Single layers: calculated effective hole mass, effective electron mass and mean nearest-neighbour distance

We calculated the effective hole mass, effective electron mass and mean nearest-neighbour distance of 7 single layers with r2SCAN in VASP 6.6.1. The results are collected in the table.

```
crystal     hole mass (mₑ)  electron mass (mₑ)  mean nearest-neighbour distance (Å)
In6Se5S               5.08                 0.2                                2.621
InSiS3                3.17                 0.3                                2.244
BiTeI                 0.77                 0.2                                3.126
ZnI2                  0.47                 0.4                                2.852
PbBi2Te4              0.28                 0.1                                3.140
Ga2InTeSe2            0.26                 0.2                                2.538
ZrHfSe4               0.20                 0.4                                2.675
```

A plot of the effective hole mass against the mean nearest-neighbour distance would show no clear trend for this set. In this set, ZrHfSe4 has the smallest effective hole mass, 0.20 mₑ, and In6Se5S the largest, 5.08 mₑ.